**Crystals that contain cadmium, band gaps from calculation**

The table lists the band gaps of 13 crystals that contain cadmium, calculated with HSE06 in VASP. The calculations used structures relaxed at the r2SCAN level. Mean atomic mass is determined by the formula and was not computed.

\begin{tabular}{lrrr}
\hline
crystal & structure & band gap (eV) & mean atomic mass (u) \\
\hline
CdAs2 & I4\_122 & 0.98 & 87.4 \\
Cd2Si & antifluorite & 0.00 & 84.3 \\
Zn3CdTe4 & Pmm2 & 1.98 & 102.4 \\
Mg2Zn5CdO8 & Cm & 2.47 & 38.5 \\
CdHg3Se4 & Cm & 0.24 & 128.8 \\
Zn3CdTe4 & P-43m & 1.98 & 102.4 \\
BeCdSeS & Pmm2 & 2.54 & 58.1 \\
Zn2CdTeSe2 & P3m1 & 0.75 & 88.1 \\
BeCd3S4 & I-42m & 2.74 & 59.3 \\
CdHg3S4 & R3m & 0.71 & 105.3 \\
RbCdF3 & cubic perovskite & 5.21 & 51.0 \\
AlGa3Cd2Se8 & C2 & 2.53 & 78.1 \\
SrCd2Sb2 & P-3m1 & 0.64 & 111.2 \\
\hline
\end{tabular}

RbCdF3 has the largest band gap in the table (5.21 eV), and Cd2Si has the smallest band gap (0.00 eV). Crystals with a larger band gap tend to have a lower mean atomic mass. Zn3CdTe4 (Pmm2) deviates from this trend: its band gap (1.98 eV) exceeds that of Cd2Si (0.00 eV), yet its mean atomic mass (102.4 u) is higher than that of Cd2Si (84.3 u).

The synthesisability of these crystals is outside the scope of such calculations. Some have not been prepared and are known only theoretically.